For 11 point defects in crystals that contain oxygen, we collect here the change in volume per atom and distance to the site's neighbours as calculated with PET-OMat-S using UPET.

| crystal | crystal structure | defect | change in volume (%) | mean distance to neighbours (Å) |
|---|---|---|---|---|
| AlInCu2O4 | R-3m | Cd-doped, cell of 32 atoms | 0.2 | 2.23 |
| MgZn3O4 | Pmm2 | 6.25% N | 0.3 | 1.98 |
| BaLa2PdO5 | P4/mbm | Cl-doped, cell of 36 atoms | 3.1 | 2.27 |
| In2O3 | R-3c | Hg-doped, cell of 30 atoms | 1.5 | 2.38 |
| Ta2O5 | C2/c | Bi-doped, cell of 28 atoms | 2.0 | 2.13 |
| LiIO3 | P6_3 | Sn-doped, cell of 30 atoms | −10.7 | 2.04 |
| Li2TaNbO6 | R3 | Pt-doped, cell of 40 atoms | 1.7 | 2.28 |
| Th2SiGeO8 | I-4m2 | B-doped, cell of 48 atoms | −2.1 | 1.53 |
| MgZnSnO4 | Imma | Ge-doped, cell of 28 atoms | −2.5 | 1.82 |
| ZnAg2SnO4 | P-3m1 | 25% Mg | 0.8 | 1.94 |
| Mg2SnO4 | Imma | In-doped, cell of 28 atoms | 1.0 | 2.19 |

There is a general trend for the distance to the site's neighbours to be larger where the change in volume per atom is larger. Still, there are departures from the trend, such as Cl-doped BaLa2PdO5 and Hg-doped In2O3. Here Cl-doped BaLa2PdO5 has the larger change in volume per atom, at 3.1 % against 1.5 %, while its distance to the site's neighbours is smaller, at 2.27 Å against 2.38 Å. We see a further exception when comparing Bi-doped Ta2O5 with Cd-doped AlInCu2O4. The change in volume per atom is larger for Bi-doped Ta2O5 than for Cd-doped AlInCu2O4 (2.0 % and 0.2 %), whereas the distance to the site's neighbours of Bi-doped Ta2O5, 2.13 Å, is smaller than the 2.23 Å of Cd-doped AlInCu2O4.